# Distance to the site's neighbours and change in volume per atom in point defects in crystals that contain tin

Here we look at 13 point defects in crystals that contain tin. The table shows their distance to the site's neighbours and change in volume per atom. We calculated these values with PBE+D3(BJ), using VASP.

| crystal | crystal structure | defect | mean distance to neighbours (Å) | change in volume (%) |
|---|---|---|---|---|
| PtSnS4 | P2/m | In-doped, cell of 24 atoms | 2.61 | -2.958 |
| Sn2SeS3 | P3m1 | 5.56% Bi | 3.05 | 0.995 |
| HfSn4S10 | P-3m1 | 10% Sb | 3.05 | 2.461 |
| TiSnSeS3 | P3m1 | Zr-doped, cell of 24 atoms | 2.56 | -0.048 |
| Sn4Se5S3 | Pm | Bi-doped, cell of 24 atoms | 2.94 | 1.148 |
| GeSn3C2 | P3m1 | 12.5% N | 2.28 | 0.844 |
| HfSnS4 | P2/m | Sc-doped, +1.5% biaxial strain in the (100) plane, cell of 24 atoms | 2.59 | -2.203 |
| Sn3Se5S | P3m1 | I-doped, cell of 36 atoms | 3.05 | 2.696 |
| Sn3SeS5 | P3m1 | 20% Cl | 2.83 | 3.588 |
| NbSn3Se2S6 | P-3m1 | Br-doped, cell of 36 atoms | 2.87 | 0.758 |
| ZrSnTeSe3 | P3m1 | In-doped, cell of 24 atoms | 2.75 | -1.111 |
| PtSn2Se2S4 | P3m1 | Te-doped, cell of 36 atoms | 2.62 | 0.876 |
| Sn4Te3S5 | Cm | 25% Al | 2.53 | -4.705 |

There is a tendency in the table. Crystals with a larger change in volume per atom generally show a larger distance to the site's neighbours. It holds for most crystals, but not necessarily for all. Take GeSn3C2 with 12.5% N and In-doped PtSnS4 as a counterexample. Their change in volume per atom values are 0.844 % and -2.958 %. Their distance to the site's neighbours values are 2.28 Å and 2.61 Å. So GeSn3C2 with 12.5% N has the larger change in volume per atom, but its distance to the site's neighbours is smaller. Some crystals contain selenium. There are 8 of them. On average, their change in volume per atom is 1.113 %. For the others, the average is -1.312 %.